**Calculated ionisation energy, electron affinity and minimum direct gap for films that contain tellurium**

For 7 films that contain tellurium I calculated the ionisation energy, electron affinity and minimum direct gap with HSEsol, using the unnamed plane-wave code. The results are in the table. The structures were not relaxed in these runs, as that had already been done with PBEsol.

| crystal | crystal structure | film | ionisation energy (eV) | electron affinity (eV) | minimum direct gap (eV) |
|---|---|---|---|---|---|
| WTeO6(10-10) | R-3 | 4.4 Å | 10.1 | 7.5 | 2.5 |
| Zn5TeSe4(100) | I-4m2 | 8.1 Å | 5.9 | 3.4 | 2.5 |
| Hf2Ti2TeO7(100) | – | 12 Å, Te at the surface | 5.4 | 4.2 | 1.2 |
| Pb5TeSeS3(11-20) | R3m | 8.6 Å | 5.0 | 3.3 | 1.7 |
| Al2TeC(11-20) | R3m | 12.7 Å | 4.9 | 3.9 | 1.2 |
| Lu2Tl5Bi3Te10(11-20) | – | 11 Å, Lu at the surface | 4.8 | 3.9 | 1.1 |
| YbTe(001) | – | 12 Å, Yb at the surface | 4.3 | 3.3 | 1.0 |

Crystals with a higher ionisation energy mostly had a larger minimum direct gap as well. Hf2Ti2TeO7(100) and Pb5TeSeS3(11-20) did not fit this. The ionisation energy of Hf2Ti2TeO7(100) was higher (5.4 eV against 5.0 eV), but its minimum direct gap was smaller, 1.2 eV against 1.7 eV.